## Calculated minimum direct gaps of crystals of space group P4/mmm

In the following table, 8 crystals of space group P4/mmm are compared by their minimum direct gaps, as calculated with LDA in Quantum ESPRESSO. The crystal structures were relaxed beforehand with PBEsol. As a quantity determined by the formula, the mean atomic mass is not among the calculated results.

| crystal | mean atomic mass (u) | minimum direct gap (eV) |
|---|---|---|
| HfTiPb2O6 | 73.7 | 1.62 |
| RbHf2InO6 | 65.3 | 1.55 |
| ZrTiPb2O6 | 64.9 | 1.62 |
| RbKHg2F6 | 64.0 | 2.19 |
| RbHf2GaO6 | 60.8 | 1.74 |
| RbHf2AlO6 | 56.5 | 2.47 |
| CaTi2PbO6 | 43.9 | 1.55 |
| Sc3InN4 | 38.2 | 0.22 |

Among these crystals, RbHf2AlO6 shows the largest minimum direct gap (2.47 eV), while Sc3InN4 shows the smallest (0.22 eV). No clear relation between the mean atomic mass and the minimum direct gap is apparent in this table. Along RbHf2AlO6 2.47 eV, RbHf2GaO6 1.74 eV, RbHf2InO6 1.55 eV, where a single element is exchanged for the one below it in the periodic table, every step brings a decrease in minimum direct gap. Taken as a group, the 4 crystals that contain rubidium average 1.99 eV in minimum direct gap. The others average 1.25 eV.